For 8 crystals of space group Pm, the table lists effective hole mass, effective electron mass and minimum direct gap. These are calculated values, obtained with rSCAN in VASP 6.6.1. The crystal structures themselves come from an earlier relaxation with r2SCAN. The mean atomic mass follows from the formula alone and needs no calculation of this kind.

```
crystal	mean atomic mass (u)	hole mass (mₑ)	electron mass (mₑ)	minimum direct gap (eV)
Mg3Zn2Cd3S8	49.8	0.583	0.210	2.4
Al2Ga2SbP3	51.0	0.311	0.288	0.9
Zn5HgS6	60.0	0.449	0.178	1.8
Mg3Zn2Cd3Se8	73.3	0.412	0.145	1.7
Zn5HgSe6	83.4	0.269	0.100	1.1
In8As5P3	86.6	0.070	0.027	0.3
Mg3Zn2Cd3Te8	97.6	0.342	0.132	1.6
Zn5HgTe6	107.8	0.214	0.090	1.2
```

Of all the crystals here, Mg3Zn2Cd3S8 has the largest effective hole mass (0.583 mₑ) and In8As5P3 the smallest (0.070 mₑ). On the whole, crystals with a larger minimum direct gap also have a larger effective hole mass, though not without exceptions. Take Zn5HgTe6 and Al2Ga2SbP3, which do not fit: the minimum direct gap of Zn5HgTe6 is larger (1.2 eV, against 0.9 eV for Al2Ga2SbP3), whilst its effective hole mass is smaller (0.214 mₑ, against 0.311 mₑ). Split the table into the 3 crystals that contain cadmium and the rest, and the mean effective hole mass is 0.446 mₑ in the first group and 0.263 mₑ in the second. The calculations don't establish that all of these crystals can be made. Some are purely hypothetical.